**Screening films that contain antimony by band gap, ionisation energy and electron affinity**

For each of 14 films that contain antimony, we calculated the band gap, ionisation energy and electron affinity with HSE06, using VASP 6.6.1. The crystal structures used here had been relaxed beforehand with r2SCAN.

```
crystal,crystal structure,film,band gap (eV),ionisation energy (eV),electron affinity (eV)
Al4GaSb2As3(11-20),R3m,8.3 Å,1.54,5.460,3.9
Al2InSb3(100),I-4m2,8.9 Å,1.36,5.152,3.8
CaSb2O6(11-20),P-31m,8.0 Å,3.43,8.313,4.9
CdSb(010),Pbca,4.1 Å,1.51,4.870,3.4
CaMg2Sb2(10-11),P-3m1,14.2 Å,1.54,5.278,3.7
AlIn2SbP2(010),Imm2,4.3 Å,1.64,4.889,3.2
B5Sb2AsP2(11-20),R3m,3.4 Å,2.02,5.884,3.9
Al2SbAs(11-20),P3m1,8.4 Å,2.00,5.561,3.6
Ga4BSb2As3(11-20),R3m,4.0 Å,1.96,5.521,3.6
In3SbAsP(010),Imm2,6.6 Å,0.80,5.062,4.3
Al3SbAs2(11-20),P3m1,4.1 Å,2.53,5.961,3.4
Al5SbAs3P(11-20),R3m,4.0 Å,2.64,6.098,3.5
SrCuSb(11-20),P6_3/mmc,6.7 Å,0.98,4.185,3.2
YPtSb(110),half-Heusler,4.6 Å,0.53,3.589,3.1
```

CaSb2O6(11-20) has the largest band gap in the set, at 3.43 eV, while the smallest band gap belongs to YPtSb(110), at 0.53 eV. In this set, a higher ionisation energy generally comes with a larger band gap, although the relation is not strict. Al2InSb3(100) goes against the trend when set beside AlIn2SbP2(010). Its ionisation energy is higher, 5.152 eV against 4.889 eV, while its band gap is smaller, 1.36 eV against 1.64 eV.